The table below lists the formation energy and density of states near the Fermi level of 9 crystals that contain gold, all calculated with RPBE in SIESTA 5.4.2.

<table>
<tr><th>crystal</th><th>formation energy (eV/atom)</th><th>DOS within 0.2 eV of the Fermi level (states/eV per atom)</th></tr>
<tr><td>BaGa4Au3 (P4/mmm)</td><td>−0.4541</td><td>0.43</td></tr>
<tr><td>LaAlAu3Ge (P2/m)</td><td>−0.5377</td><td>0.40</td></tr>
<tr><td>Hf2Au (I4/mmm)</td><td>−0.4402</td><td>0.36</td></tr>
<tr><td>InCuAu (P3m1)</td><td>0.0207</td><td>0.33</td></tr>
<tr><td>NaAuHg (P-6m2)</td><td>−0.3260</td><td>0.33</td></tr>
<tr><td>AgAu4 (R-3m)</td><td>−0.0198</td><td>0.28</td></tr>
<tr><td>AgAu (P4/mmm)</td><td>−0.0588</td><td>0.26</td></tr>
<tr><td>Ca2InAuO4 (P4/mmm)</td><td>−1.5341</td><td>0.14</td></tr>
<tr><td>Ca2GaAuO4 (P4/mmm)</td><td>−1.6036</td><td>0.14</td></tr>
</table>

We find no clear connection between the density of states near the Fermi level and the formation energy of these crystals.